I used VASP with r2SCAN to calculate the maximum shift of a host atom and maximum gap near the Fermi level for 18 aluminium interstitials. The table gives the values I obtained.

| crystal | crystal structure | defect | max. shift of a host atom (Å) | max. gap near the Fermi level (eV) |
|---|---|---|---|---|
| Al4GaSb2As3 | Imm2 | Al interstitial, cell of 31 atoms | 0.26 | 0.39 |
| Al2PN | R3m | Al interstitial, cell of 29 atoms | 0.70 | 0.37 |
| Al4CdP4Se | R3m | Al interstitial, cell of 41 atoms | 0.28 | 0.56 |
| Al5SbAs3P | Cm | Al interstitial, cell of 31 atoms | 0.21 | 0.31 |
| AlIn2Sb3 | P3m1 | Al interstitial, cell of 25 atoms | 0.25 | 0.30 |
| AlAs | wurtzite | Al interstitial, cell of 49 atoms | 0.11 | 1.13 |
| AlGa5Sb6 | P3m1 | Al interstitial, cell of 37 atoms | 0.23 | 0.52 |
| AlGaAg2Te4 | I-4 | Al interstitial, cell of 33 atoms | 2.32 | 0.23 |
| AlP | wurtzite | Al interstitial, cell of 37 atoms | 0.08 | 0.77 |
| Al3SbAs2 | P3m1 | Al interstitial, cell of 25 atoms | 0.15 | 0.37 |
| Al5AsP4 | I-4 | Al interstitial, cell of 41 atoms | 0.17 | 1.71 |
| AlGa2AsP2 | P3m1 | Al interstitial, cell of 25 atoms | 0.21 | 0.73 |
| Al3As2P | I-4m2 | Al interstitial, cell of 31 atoms | 0.16 | 1.53 |
| InAlN2 | R3m | Al interstitial, cell of 29 atoms | 0.49 | 1.08 |
| AlGaIn2P4 | P3m1 | Al interstitial, cell of 33 atoms | 0.08 | 0.23 |
| Al6As5P | Pm | Al interstitial, cell of 25 atoms | 0.21 | 0.27 |
| AlIn2As3 | I-4m2 | Al interstitial, cell of 31 atoms | 0.23 | 0.43 |
| AlInS3 | R3c | Al interstitial, cell of 31 atoms | 1.75 | 0.56 |

Comparing the maximum shift of a host atom with the maximum gap near the Fermi level, I did not see a consistent pattern in these crystals.